### Calculated band gaps for a set of crystals of space group Pmmm

Tabulated are calculated band gaps (PBEsol0, VASP) for 8 crystals of space group Pmmm. Geometries come from an earlier relaxation with PBE. The mean atomic mass requires no calculation beyond the formula.

| crystal | mean atomic mass (u) | band gap (eV) |
|---|---|---|
| Pb4SeS3 | 125 | 1.480 |
| HfPb3F10 | 71 | 5.180 |
| TiPb3F10 | 61 | 4.036 |
| AlIn3N4 | 53 | 1.933 |
| ScAlIn2N4 | 45 | 2.538 |
| Sc3InN4 | 38 | 2.477 |
| Sc2AlInN4 | 36 | 2.628 |
| Sc3AlN4 | 27 | 2.003 |

Across the table, the mean atomic mass gives little indication of the band gap. The band gap is largest for HfPb3F10, at 5.180 eV, and smallest for Pb4SeS3, at 1.480 eV. The mean band gap is 3.565 eV for the 3 crystals that contain lead and 2.316 eV for all others.